### Crystals of space group C2/m: mean nearest-neighbour distances

Using MACE-MPA-0 in MACE, we obtained the mean nearest-neighbour distances of 12 crystals of space group C2/m. The table shows them. The mean atomic mass comes from the chemical formula, not from the calculations.

| crystal | mean nearest-neighbour distance (Å) | mean atomic mass (u) |
|---|---|---|
| WAs2 | 2.58 | 111.2 |
| Bi4PClO4 | 2.40 | 96.6 |
| HfSnO4 | 2.06 | 60.2 |
| BaLa2Cl8 | 2.94 | 63.5 |
| CrPdO2 | 2.02 | 47.6 |
| SiGeO4 | 1.82 | 27.5 |
| Na2IrO3 | 2.15 | 47.7 |
| ZrHf4O10 | 2.19 | 64.3 |
| GeSnTe2 | 3.05 | 111.6 |
| SnPb4Te4S | 3.13 | 149.0 |
| Ga4SiO8 | 1.84 | 33.5 |
| Co4NiPdPt2O8 | 1.95 | 57.4 |

In most cases, a larger mean nearest-neighbour distance goes with a higher mean atomic mass. BaLa2Cl8 and Bi4PClO4 go against this trend. The mean nearest-neighbour distance of BaLa2Cl8 is larger (2.94 Å against 2.40 Å). Yet its mean atomic mass is lower: 63.5 u against 96.6 u. For mean nearest-neighbour distance, SnPb4Te4S stands at the top with 3.13 Å. SiGeO4 stands at the bottom with 1.82 Å.